We calculated the band gaps of 6 crystals of space group P-4m2 with PBEsol+D3 as implemented in PySCF 2.15.1, and the table that follows reports the values obtained. All calculations start from crystal structures that had been relaxed beforehand with PBEsol. The mean atomic mass listed for each crystal follows from its formula alone and does not come from the calculations.

| crystal | band gap (eV) | mean atomic mass (u) |
|---|---|---|
| GaInSb2 | 0.0 | 107.0 |
| GaAlN2 | 2.8 | 31.2 |
| GaAlAs2 | 1.0 | 61.6 |
| AlIn3P4 | 1.0 | 61.9 |
| AlInP2 | 1.3 | 50.9 |
| Zn2SeS | 1.5 | 60.4 |

The band gap and the mean atomic mass broadly move in opposite directions, so that crystals whose band gap is larger usually have a lower mean atomic mass. Not all crystals follow the trend, as Zn2SeS and AlInP2 show. The band gap is larger for Zn2SeS (1.5 eV versus 1.3 eV), but the mean atomic mass of Zn2SeS, 60.4 u, is higher than that of AlInP2, 50.9 u. The mean band gap amounts to 0.8 eV among the 3 crystals that contain indium and to 1.8 eV among the remaining ones.